**Calculated values: band gap and effective hole mass of crystals that contain arsenic**

We calculated the band gap and effective hole mass of 6 crystals that contain arsenic with MS2 in VASP 6.6.1. The table collects the results. All crystal structures were relaxed beforehand with PBE.

\begin{tabular}{lrrr}
\hline
crystal & structure & band gap (eV) & hole mass (mₑ) \\
\hline
Al5As4P & R3m & 1.784 & 0.309 \\
CaLiAs & P-62m & 1.627 & 0.315 \\
AlGaIn2As2P2 & P1 & 0.794 & 0.165 \\
In3AsP2 & Imm2 & 0.476 & 0.093 \\
In3AsP2 & C222\_1 & 0.509 & 0.099 \\
AlInAsP & Pm & 1.233 & 0.208 \\
\hline
\end{tabular}

The band gap is largest for Al5As4P (1.784 eV) and smallest for In3AsP2 (Imm2) (0.476 eV). A larger effective hole mass mostly goes with a larger band gap. One exception is CaLiAs, whose effective hole mass (0.315 mₑ) is larger than that of Al5As4P (0.309 mₑ) while its band gap (1.627 eV) is smaller than that of Al5As4P (1.784 eV).